Results for crystals of space group Pmmn: mean nearest-neighbour distance and density

Using UPET at the PET-MAD-S 1.6 level, we calculated the mean nearest-neighbour distance and density of 13 crystals of space group Pmmn. The values are listed below. Note the mean atomic mass column: it comes straight from the formula rather than from the calculations.

| crystal | mean atomic mass (u) | mean nearest-neighbour distance (Å) | density (g/cm³) |
|---|---|---|---|
| V2O5 | 25.98 | 1.6871 | 3.3 |
| Ta2O5 | 63.13 | 1.9092 | 7.6 |
| CdCo2O4 | 42.04 | 1.9418 | 6.6 |
| CaCo2O4 | 31.71 | 1.9473 | 4.9 |
| ZrSnO4 | 45.66 | 2.0444 | 6.7 |
| Ti2SiC | 33.96 | 2.1876 | 4.3 |
| Ag2BrF | 78.66 | 2.5046 | 6.8 |
| TiV | 49.40 | 2.5710 | 5.4 |
| TiNb | 70.39 | 2.7269 | 6.6 |
| TiTa | 114.41 | 2.7715 | 10.7 |
| Hg2TeS | 140.21 | 2.7816 | 9.3 |
| Ag3Sn | 110.58 | 2.9576 | 9.7 |
| SnPbTeS | 121.39 | 2.9776 | 6.8 |

On the whole, the density is higher where the mean atomic mass is higher. Hg2TeS and TiTa go against this tendency. The mean atomic mass is higher for Hg2TeS (140.21 u) than for TiTa (114.41 u), whereas the density of Hg2TeS, 9.3 g/cm³, is lower than that of TiTa, 10.7 g/cm³.

Although the atoms of Hg2TeS are heavier, it is the less dense of the two because they take up more room: a volume per atom of 24.92 Å³ against 17.69 Å³ for TiTa. Since density is the mean atomic mass divided by the volume per atom, this accounts for the difference. The highest density here is that of TiTa, 10.7 g/cm³, and the lowest is found for V2O5, 3.3 g/cm³. The series TiV 5.4 g/cm³, TiNb 6.6 g/cm³, TiTa 10.7 g/cm³ differs in one element only, taken successively down its group. Along it, the density rises each time.